The table below gives the ionisation energy, band gap and electron affinity for 10 sheets that contain molybdenum. All numbers come from HSE06 calculations run in VASP 6.6.1. The crystal structures had been relaxed with PBEsol before these calculations.

| crystal | ionisation energy (eV) | band gap (eV) | electron affinity (eV) |
|---|---|---|---|
| W3MoS8 | 6.1 | 2.4 | 3.76 |
| WMo3S8 | 6.3 | 2.3 | 3.94 |
| WMo2Se2S4 | 6.0 | 2.3 | 3.72 |
| Mo3Se2S4 | 6.1 | 2.3 | 3.81 |
| WMo2S6 | 6.2 | 2.2 | 4.00 |
| WMo2Te2S4 | 5.6 | 2.1 | 3.52 |
| NbReWMoS8 | 6.0 | 1.7 | 4.31 |
| W2MoTe6 | 5.1 | 1.6 | 3.41 |
| WMo2Te6 | 5.1 | 1.6 | 3.49 |
| MoS3 | 6.5 | 0.9 | 5.60 |

In most cases, a higher ionisation energy goes with a larger electron affinity. Comparing W3MoS8 and NbReWMoS8 shows an exception. The ionisation energy is higher for W3MoS8 (6.1 eV) than for NbReWMoS8 (6.0 eV). The electron affinity, however, is smaller for W3MoS8 (3.76 eV) than for NbReWMoS8 (4.31 eV).